Crystals that contain copper: density, mean nearest-neighbour distance, density of states near the Fermi level and formation energy

The table lists the density, mean nearest-neighbour distance, density of states near the Fermi level and formation energy of 12 crystals that contain copper. All values were calculated with PBEsol in VASP 6.6.1.

| crystal | structure | density (g/cm³) | mean nearest-neighbour distance (Å) | DOS within 0.2 eV of the Fermi level (states/eV per atom) | formation energy (eV/atom) |
|---|---|---|---|---|---|
| Mg3Cu2O5 | I4/mmm | 5.038 | 2.07 | 0.3 | -1.9140 |
| Li2NiCuO4 | I-4m2 | 5.056 | 1.92 | 0.3 | -1.2650 |
| AlCu | P3m1 | 5.563 | 2.53 | 0.3 | -0.0282 |
| Al6CuPt | P4/mmm | 5.808 | 2.67 | 0.4 | -0.3116 |
| SrGaCu2 | R-3m | 5.812 | 2.59 | 0.5 | -0.2468 |
| ZnCu2PbSe4 | I-42m | 6.335 | 2.44 | 0.3 | -0.2937 |
| Ti2MnAl2FeCu2 | P-4m2 | 6.352 | 2.54 | 0.7 | -0.2759 |
| LiIn2Cu | F-43m | 6.869 | 2.87 | 0.3 | -0.0214 |
| Al3CuPt | P3m1 | 7.347 | 2.48 | 0.2 | -0.6071 |
| Ti3Co4Cu | R-3m | 7.689 | 2.43 | 0.8 | -0.3629 |
| InCuAuSn | P3m1 | 10.253 | 2.66 | 0.3 | -0.1498 |
| Th2Cu | I4/mcm | 11.928 | 2.98 | 1.1 | -0.0928 |

The formation energy generally increases with the mean nearest-neighbour distance. This holds for most, though not necessarily all, of the crystals. Compare Al6CuPt with AlCu. The mean nearest-neighbour distance is 2.67 Å for Al6CuPt and 2.53 Å for AlCu. The formation energy, however, is -0.3116 eV/atom for Al6CuPt and -0.0282 eV/atom for AlCu, so that of Al6CuPt is lower.